The table below lists the maximum gap near the Fermi level and maximum atomic spin moment of 10 point defects in crystals that contain oxygen, all calculated with PBE0 in the unnamed plane-wave code. The crystal structures had been relaxed with r2SCAN before these calculations.

```
crystal    crystal structure                               defect  max. gap near the Fermi level (eV)  max. spin moment of an atom (μB)
NaLaZr2O6               Imm2  Na-on-La antisite, cell of 40 atoms                                 4.4                              0.67
ZnAlGaO4                Imma           Au-doped, cell of 28 atoms                                 2.1                              0.40
WMoO6                   P4cc            N-doped, cell of 32 atoms                                 1.2                              0.64
BaO2                    Pnma            F-doped, cell of 24 atoms                                 3.6                              0.34
Y2Si2O7               P2_1/m           Ba-doped, cell of 44 atoms                                 5.1                              0.40
LaYAl2O6                 R32           Pb-doped, cell of 40 atoms                                 2.5                              0.16
LiCoO2                  R-3m         Co vacancy, cell of 27 atoms                                 2.0                              0.29
ZrO2                  Pca2_1         Zr vacancy, cell of 23 atoms                                 2.5                              0.88
ScInSi2O7                 C2           Sn-doped, cell of 44 atoms                                 3.0                              0.18
ThGeO4              I4_1/amd           La-doped, cell of 36 atoms                                 5.4                              0.13
```

Looking at the maximum atomic spin moment, the largest value belongs to the Zr vacancy in ZrO2 (0.88 μB) and the smallest to La-doped ThGeO4 (0.13 μB). Knowing the maximum atomic spin moment of a crystal in this set says little about its maximum gap near the Fermi level.